We calculate the volume per atom and density of 6 crystals of space group P4/mmm with BLYP+D3(BJ), using VASP 6.6.1, and collect the results in the table below. The mean atomic mass is not a result of the calculations. It follows directly from the formula.

| crystal | volume per atom (Å³) | density (g/cm³) | mean atomic mass (u) |
|---|---|---|---|
| Ba | 57.04 | 4.00 | 137.3 |
| MgSi | 16.30 | 2.67 | 26.2 |
| FePt | 13.78 | 15.12 | 125.5 |
| FeNi | 10.96 | 8.68 | 57.3 |
| ZrTiN2 | 10.74 | 6.46 | 41.8 |
| O | 10.28 | 2.58 | 16.0 |

The volume per atom ranges from 10.28 Å³ for O up to 57.04 Å³ for Ba. As the volume per atom rises, the mean atomic mass tends to rise too. MgSi does not fit this tendency: its volume per atom is larger than that of FeNi (16.30 Å³ against 10.96 Å³), yet its mean atomic mass is lower, 26.2 u against 57.3 u.